A data brief on crystals that contain silver: formation energy, density, mean nearest-neighbour distance and maximum atomic spin moment

We calculated the formation energy, density, mean nearest-neighbour distance and maximum atomic spin moment of 8 crystals that contain silver with PBEsol, using VASP 6.6.1. The results are summarized in the table.

| crystal | structure | formation energy (eV/atom) | density (g/cm³) | mean nearest-neighbour distance (Å) | max. spin moment of an atom (μB) |
|---|---|---|---|---|---|
| FeAgS2O8 | C2/m | -1.247 | 3.85 | 1.58 | 3.99 |
| Mn4AgO8 | R-3m | -1.534 | 4.80 | 1.95 | 2.61 |
| VMn3Ag2O8 | R-3m | -1.467 | 6.06 | 1.98 | 2.78 |
| Co2NiAg | P4/mmm | 0.334 | 9.86 | 2.53 | 1.73 |
| CoAg | P4mm | 0.314 | 10.17 | 2.57 | 1.72 |
| Mn2Ag2SbAs | P4mm | 0.160 | 8.26 | 2.59 | 3.62 |
| CoCuAg2Sn2 | Immm | 0.089 | 9.22 | 2.64 | 0.81 |
| AlCoAg2 | R-3m | 0.213 | 8.43 | 2.72 | 1.78 |

The formation energy ranges from -1.534 eV/atom for Mn4AgO8 to 0.334 eV/atom for Co2NiAg. Crystals with a higher formation energy tend to have a higher density as well. One exception is FeAgS2O8. Its formation energy of -1.247 eV/atom is higher than the -1.534 eV/atom of Mn4AgO8, but its density, 3.85 g/cm³, is lower than that of Mn4AgO8, 4.80 g/cm³. Taking only the 3 crystals that contain oxygen, the formation energy averages -1.416 eV/atom. The remaining crystals average 0.222 eV/atom.

Calculations of this kind do not show whether all of these crystals can be made, and some of them exist only on paper.